Calculated minimum direct gap, ionisation energy and electron affinity of films with (001) faces

Listed below are the minimum direct gap, ionisation energy and electron affinity of 12 films with (001) faces. None of the values is taken from experiment: each was calculated with LDA, with VASP 6.6.1 used for the runs. Before the values were computed, the structures were relaxed with r2SCAN.

```
crystal       crystal structure                     film  minimum direct gap (eV)  ionisation energy (eV)  electron affinity (eV)
RbCl(001)             rock salt                   13.4 Å                    4.519                     6.2                     1.7
ThGeO4(001)              I4_1/a                   11.5 Å                    3.768                     7.1                     3.3
LiAgCl2(001)                  –  11 Å, Li at the surface                    3.099                     5.6                     3.8
TiO2(001)                  C2/m                   12.5 Å                    2.736                     7.2                     4.8
CsAgCl2(001)               Cmcm                    5.5 Å                    2.703                     5.7                     3.0
TaInO4(001)                P2/c                   10.4 Å                    2.687                     7.1                     4.4
CsI3(001)                  Pnma                    5.0 Å                    2.071                     6.2                     4.1
GaAs(001)                  Pa-3                    3.5 Å                    1.817                     5.7                     4.1
Ge2SnO6(001)               C2/c                    5.3 Å                    1.339                     7.4                     6.1
Hf2N2O(001)                C2/c                    4.8 Å                    0.830                     2.9                     2.5
Sc2AlN3(001)             I4/mmm                    6.5 Å                    0.617                     3.3                     2.7
AuO(001)                   C2/c                    5.1 Å                    0.255                     6.5                     6.3
```

At one end of the range lies Ge2SnO6(001), whose ionisation energy of 7.4 eV is the highest in the table. At the other end lies Hf2N2O(001), with 2.9 eV. Crystals with a larger electron affinity are generally found to have a higher ionisation energy as well, although the trend is not followed in every case. An exception to this is found in LiAgCl2(001) and RbCl(001). The electron affinity of LiAgCl2(001) is larger (3.8 eV against 1.7 eV), yet its ionisation energy is lower, at 5.6 eV compared with 6.2 eV. Likewise, the tendency is not followed by CsI3(001) and ThGeO4(001). For CsI3(001), an electron affinity of 4.1 eV is found, against 3.3 eV for ThGeO4(001), while the ionisation energy of CsI3(001) (6.2 eV) is lower than that of ThGeO4(001) (7.1 eV).